## Minimum direct gap and volume per atom of crystals that contain zinc: calculated values

The following table covers 12 crystals that contain zinc. The minimum direct gap and volume per atom given there were calculated in VASP 6.6.1 with SOGGA.

```
crystal        structure  minimum direct gap (eV)  volume per atom (Å³)
Mg2Zn3TeSe4          R3m                    0.490                24.807
Zn2CdSeS2          I-4m2                    1.291                21.815
MgZn3SeS3            R3m                    1.996                20.610
ZnTe            wurtzite                    1.353                27.601
ZnTe         zinc blende                    1.319                27.588
VZn2N3            Cmc2_1                    1.345                11.287
Zn3CdSeS3            R3m                    1.469                21.078
ZnSe         zinc blende                    1.285                22.160
Zn2PN3            Cmc2_1                    3.336                10.341
Zn3HgSeS3            R3m                    1.020                21.192
ZnCdTeSe            Pmm2                    0.543                27.675
TaZn2N3           Cmc2_1                    2.251                12.391
```

There is a general tendency for the minimum direct gap to be smaller where the volume per atom is larger. For ZnTe (wurtzite) and Zn3HgSeS3 the tendency is reversed. The volume per atom is 27.601 Å³ for ZnTe (wurtzite) and 21.192 Å³ for Zn3HgSeS3, while the minimum direct gap is 1.353 eV and 1.020 eV, so that the minimum direct gap of ZnTe (wurtzite) is larger despite its larger volume per atom. Taking separately the 3 crystals that contain nitrogen, I find a mean minimum direct gap of 2.311 eV, compared with 1.196 eV for the other crystals.